Calculated with r2SCAN in GPAW, the maximum gap near the Fermi level and maximum atomic spin moment of 10 point defects in crystals that contain molybdenum are collected in the table below.

| crystal | crystal structure | defect | max. gap near the Fermi level (eV) | max. spin moment of an atom (μB) |
|---|---|---|---|---|
| Na2MoO4 | spinel | F-doped, cell of 28 atoms | 3.102 | 0.708 |
| MoPO5 | P4/n | P vacancy, cell of 27 atoms | 2.928 | 0.103 |
| WMoO6 | P4mm | F interstitial, cell of 33 atoms | 0.956 | 0.553 |
| W2Mo2Se3S5 | – | 16.7% I, sheet | 0.839 | 0.708 |
| MoS2 | – | Mo-on-S antisite, sheet, cell of 36 atoms | 0.680 | 1.981 |
| MgMoO4 | P2/c | 6.25% P | 1.038 | 0.753 |
| MoTe2 | – | 12.5% As, sheet | 0.567 | 0.241 |
| MoSe2 | – | 25% V, sheet | 0.723 | 0.717 |
| MoSeS | – | 8.33% Bi, sheet | 0.329 | 0.354 |
| BaMoO4 | I4_1/a | Na-doped, cell of 24 atoms | 4.258 | 0.080 |

The maximum gap near the Fermi level gives no clear indication of the maximum atomic spin moment here. Among these crystals, Na-doped BaMoO4 has the largest maximum gap near the Fermi level, at 4.258 eV, while MoSeS with 8.33% Bi has the smallest, at 0.329 eV.